### Band gaps of crystals that contain oxygen

For 14 crystals that contain oxygen, the band gaps were calculated with r2SCAN in GPAW, and the results are collected below. The geometries were taken from an earlier relaxation with PBEsol, a method different from the one used here. The mean atomic mass listed here follows from the formula and is not an outcome of the calculations.

| crystal | structure | band gap (eV) | mean atomic mass (u) |
|---|---|---|---|
| MgAlGaO4 | Imma | 4.78 | 26.4 |
| ZrTi3O8 | C222 | 2.70 | 30.2 |
| CuScO2 | P6_3/mmc | 2.58 | 35.1 |
| NiO | zinc blende | 0.00 | 37.3 |
| ZrGeO4 | P-4m2 | 1.53 | 38.0 |
| ZrO2 | I4_1/amd | 4.53 | 41.1 |
| ZrHfSiO6 | P2 | 5.18 | 43.8 |
| TiWO5 | I4mm | 1.08 | 44.5 |
| ZrAl2PbO6 | R32 | 2.40 | 44.8 |
| KLaZr2O6 | Amm2 | 3.81 | 45.6 |
| HfTiO4 | P-4m2 | 2.82 | 48.4 |
| HgAs2O6 | P-31m | 1.44 | 49.6 |
| BaSrZr2O6 | Amm2 | 3.84 | 50.3 |
| HfWO5 | Pmc2_1 | 0.94 | 63.2 |

Sorting the crystals by mean atomic mass leaves their band gap without any recognisable pattern. For HgAs2O6 and BaSrZr2O6, the mean atomic masses nearly agree at 49.6 u and 50.3 u, while the band gaps, 1.44 eV and 3.84 eV, are clearly apart. The 7 crystals that contain zirconium have a mean band gap of 3.43 eV, against 1.95 eV for the others. These results say nothing about whether every crystal listed can be synthesised, and some are known only as computed structures.